**Computed ionisation energy, band gap and electron affinity for films that contain magnesium**

Below are 10 films that contain magnesium with their ionisation energy, band gap and electron affinity, calculated with revTPSS using VASP 6.6.1. The crystal structures were relaxed beforehand with r2SCAN.

| crystal | crystal structure | film | ionisation energy (eV) | band gap (eV) | electron affinity (eV) |
|---|---|---|---|---|---|
| MgSiO3(0001) | R-3 | 13.7 Å | 4.875 | 4.1 | 0.77 |
| MgScGaO4(11-20) | R3m | 6.6 Å | 5.800 | 3.4 | 2.43 |
| Mg4Se3S(11-20) | P-6m2 | 11.1 Å | 5.397 | 2.5 | 2.85 |
| MgSe(11-20) | wurtzite | 8.4 Å | 6.372 | 3.2 | 3.16 |
| SrMgSe2(110) | P4/mmm | 14.8 Å | 4.451 | 1.3 | 3.19 |
| MgHgTe2(11-20) | R3m | 4.6 Å | 5.530 | 2.1 | 3.41 |
| Mg3SnPb2Se6(010) | C2/m | 18.5 Å | 3.995 | 0.5 | 3.50 |
| MgTi2O5(001) | Cmcm | 15.0 Å | 6.028 | 2.4 | 3.62 |
| MgCd2Te2Se(11-20) | P3m1 | 8.9 Å | 5.586 | 2.0 | 3.63 |
| MgTe2(110) | Pa-3 | 7.4 Å | 4.850 | 1.1 | 3.75 |

The band gap is largest for MgSiO3(0001) (4.1 eV) and smallest for Mg3SnPb2Se6(010) (0.5 eV). Where the electron affinity is larger, the band gap is usually smaller. Compare MgTi2O5(001) and SrMgSe2(110). The electron affinity is 3.62 eV for MgTi2O5(001) and 3.19 eV for SrMgSe2(110), so MgTi2O5(001) has the larger electron affinity. Still, its band gap of 2.4 eV is larger than the 1.3 eV of SrMgSe2(110).